**Mean nearest-neighbour distance and density for a set of crystals that contain carbon: calculated values**

For 11 crystals that contain carbon, the mean nearest-neighbour distance and density were calculated with PET-OMAD-S using UPET 0.3.1. The results are collected in the following table. The mean atomic mass listed in the table is not a result of the calculations but follows directly from the chemical formula.

```
crystal     structure  mean atomic mass (u)  mean nearest-neighbour distance (Å)  density (g/cm³)
CuBC4N4         P-43m                  17.8                                 1.28            1.913
Si2SnC3          Imm2                  35.2                                 1.83            4.092
SiSnC2           P3m1                  42.7                                 1.98            5.421
SiGe10Sn4C         Pm                  77.6                                 2.40            5.475
GeSn2C          P-4m2                  80.5                                 2.34            6.182
NbVCN             R3m                  42.5                                 2.09            7.223
SnPbC2          P-4m2                  87.5                                 2.21            8.531
HfMo5CN5         P3m1                  61.7                                 2.17           10.093
Zr2Ta2CN         P3m1                  95.1                                 2.20           10.761
TiTa7Al2C6       P3m1                  90.0                                 2.26           11.950
TaWSiC            R3m                 101.2                                 2.27           12.724
```

- Of the crystals in the table, SiGe10Sn4C has the largest mean nearest-neighbour distance at 2.40 Å, and CuBC4N4 the smallest at 1.28 Å.
- There is a general tendency for the mean atomic mass to be higher in crystals with a larger mean nearest-neighbour distance.
- One departure from the trend concerns SiGe10Sn4C and Zr2Ta2CN. With a mean nearest-neighbour distance of 2.40 Å, SiGe10Sn4C lies above Zr2Ta2CN at 2.20 Å, but its mean atomic mass, 77.6 u, is lower than that of Zr2Ta2CN, 95.1 u.
- The comparison of GeSn2C with TiTa7Al2C6 gives a further counterexample. Here GeSn2C has the larger mean nearest-neighbour distance (2.34 Å versus 2.26 Å), and its mean atomic mass, at 80.5 u, is nevertheless lower than the value of 90.0 u for TiTa7Al2C6.
- With a mean nearest-neighbour distance of 2.17 Å, HfMo5CN5 is close to Zr2Ta2CN (2.20 Å). Their mean atomic masses, however, are clearly different: 61.7 u for HfMo5CN5 and 95.1 u for Zr2Ta2CN.